Elastic constant C11 and lattice parameter a for a set of crystals of the Cu3Au type

Each row gives elastic constant C11 and lattice parameter a for one of 10 crystals of the Cu3Au type. The values come from PET-MAD-S 1.6 calculations in UPET.

```
crystal,C11 (GPa),a (Å)
SrBi3,51.17,5.0475
YIn3,81.30,4.6128
AgSn3,58.29,4.6052
NaCd3,46.91,4.4960
Ag3Sn,87.37,4.2354
Pt3Sn,217.88,4.0179
ScPd3,195.60,3.9739
Al3Cu,169.95,3.8714
NbRh3,368.51,3.8670
Cu3Au,170.50,3.7441
```

In most cases, the crystal with the larger lattice parameter a has the lower elastic constant C11. The tendency does not hold for YIn3 and NaCd3. Here YIn3 has the larger lattice parameter a, 4.6128 Å against 4.4960 Å, but a higher elastic constant C11, 81.30 GPa against 46.91 GPa. For SrBi3 the lattice parameter a is 5.0475 Å, the largest value here. For Cu3Au it is 3.7441 Å, the smallest value.